Table of mean nearest-neighbour distance and density for crystals of the CsCl type

For 10 crystals of the CsCl type, the mean nearest-neighbour distance and density given here come from PET-MAD-S 1.6 calculations run in UPET 0.3.1. Unlike the other columns, the mean atomic mass follows directly from the formula.

| crystal | mean atomic mass (u) | mean nearest-neighbour distance (Å) | density (g/cm³) |
|---|---|---|---|
| NaBr | 51 | 3.1922 | 3.412 |
| CaIn | 77 | 3.3194 | 4.568 |
| PbTe | 167 | 3.4589 | 8.726 |
| AgPt | 151 | 2.7708 | 15.360 |
| RbAu | 141 | 3.5241 | 6.960 |
| TaIn | 148 | 2.9287 | 12.699 |
| TaAl | 104 | 2.7686 | 10.568 |
| HfCu | 121 | 2.7885 | 12.040 |
| SrMg | 56 | 3.6506 | 2.481 |
| TlF | 112 | 2.9059 | 9.819 |

As a rule, though not strictly, the density falls as the mean nearest-neighbour distance rises in this table. Compare PbTe with NaBr: the mean nearest-neighbour distance is 3.4589 Å against 3.1922 Å, while the density is 8.726 g/cm³ against 3.412 g/cm³, so the density of PbTe is higher despite its larger mean nearest-neighbour distance. Among these crystals, the largest mean nearest-neighbour distance belongs to SrMg and the smallest mean nearest-neighbour distance to TaAl.